All 10 crystals of space group P-6m2 in the table were run with PET-OMAD-S in UPET, and the columns give Young's modulus, elastic constant C12 and Poisson's ratio.

```
crystal,Young's modulus (GPa),C12 (GPa),Poisson's ratio
Zr2TiNb3,36.64,130.67,0.452
GaIr2As,131.72,183.84,0.386
Al3Pt,72.41,92.96,0.386
Al6RhIr,123.90,151.55,0.368
LaScO3,102.05,111.97,0.364
Li5Hg,15.00,19.72,0.363
Sn2SbI,41.49,21.09,0.294
La2Cu2SnPb,82.00,61.10,0.294
HfTiN2,371.23,153.76,0.245
Ta2NbN3,485.38,178.65,0.238
```

There is a tendency for elastic constant C12 and Young's modulus to rise together: where the elastic constant C12 is higher, the Young's modulus is usually higher too. Not every crystal follows the trend. For Zr2TiNb3 the elastic constant C12 is 130.67 GPa, higher than the 61.10 GPa of La2Cu2SnPb, and still its Young's modulus (36.64 GPa) is lower than that of La2Cu2SnPb (82.00 GPa). Al6RhIr and HfTiN2 have nearly the same elastic constant C12 (151.55 GPa and 153.76 GPa), yet their Young's modulus differs clearly, 123.90 GPa against 371.23 GPa.